## Density of states near the Fermi level, net spin moment per atom and work function of films with (111) faces

Using SIESTA with WC, we obtained the density of states near the Fermi level, net spin moment per atom and work function of 6 films with (111) faces, listed in the table below. All crystals entered the calculations in structures previously relaxed with PBEsol.

```
crystal         crystal structure                    film  DOS within 0.2 eV of the Fermi level (states/eV per atom)  net moment per atom (μB)  work function (eV)
Mn3Ge(111)             Cu3Au type                   6.2 Å                                                       1.32                     1.377               4.452
MnNi3(111)                      –  8 Å, Ni at the surface                                                       1.13                     1.272               4.802
Rb2OsBr6(111)               Fm-3m                   6.0 Å                                                       0.61                     0.222               4.817
Mn2Co3Ni3(111)                  –  8 Å, Co at the surface                                                       1.22                     1.645               4.929
Mn2Ni3Pd3(111)                  –  8 Å, Pd at the surface                                                       1.04                     1.183               5.155
Fe3Pt(111)             Cu3Au type                   4.2 Å                                                       1.17                     2.290               4.730
```

In most pairs of crystals, the one with the higher density of states near the Fermi level also has the larger net spin moment per atom. An exception appears between Mn3Ge(111) (density of states near the Fermi level 1.32 states/eV per atom, net spin moment per atom 1.377 μB) and Fe3Pt(111) (density of states near the Fermi level 1.17 states/eV per atom, net spin moment per atom 2.290 μB). The density of states near the Fermi level is higher for Mn3Ge(111), but its net spin moment per atom is smaller. The net spin moment per atom is largest for Fe3Pt(111) at 2.290 μB and smallest for Rb2OsBr6(111) at 0.222 μB.